## Films with (110) faces: electron affinity and band gap

For 16 films with (110) faces, I computed the electron affinity and band gap with VASP 6.6.1 at the r2SCAN level, and the results are collected in the following table.

| crystal | crystal structure | film | electron affinity (eV) | band gap (eV) |
|---|---|---|---|---|
| BP(110) | zinc blende | 11.2 Å | 5.25 | 0.487 |
| HgS(110) | zinc blende | 16.7 Å | 5.23 | 0.516 |
| BeSiAs2(110) | I-42d | 15.1 Å | 4.76 | 0.643 |
| GaSb(110) | zinc blende | 8.8 Å | 3.99 | 0.751 |
| ZnO(110) | zinc blende | 8.0 Å | 4.46 | 1.608 |
| AlP(110) | zinc blende | 7.7 Å | 4.22 | 1.808 |
| Rb2Se(110) | antifluorite | 11.5 Å | 1.43 | 2.012 |
| SiGe(110) | Imm2 | 3.4 Å, H-capped | 3.00 | 2.072 |
| ZnTe(110) | zinc blende | 12.8 Å | 3.27 | 2.149 |
| V2Zn2O7(110) | C2/m | 10.1 Å | 5.19 | 2.698 |
| MgZnSe2(110) | I-42d | 8.2 Å | 3.35 | 2.927 |
| ZnS(110) | zinc blende | 3.8 Å | 2.99 | 3.339 |
| NaH(110) | rock salt | 11.9 Å | 0.92 | 3.395 |
| NbBiO4(110) | Cmc2_1 | 3.8 Å | 3.76 | 3.447 |
| H4BrN(110) | P-43m | 11.2 Å | 1.46 | 4.398 |
| LiCl(110) | rock salt | 5.4 Å | 1.29 | 5.370 |

The table shows a general trend of smaller electron affinities in crystals with larger band gaps. NbBiO4(110) does not fit this tendency: its band gap is larger than that of Rb2Se(110) (3.447 eV against 2.012 eV), yet its electron affinity is larger (3.76 eV against 1.43 eV). Although the band gap is almost equal for ZnS(110) (3.339 eV) and NaH(110) (3.395 eV), the electron affinity is 2.99 eV for ZnS(110) and 0.92 eV for NaH(110).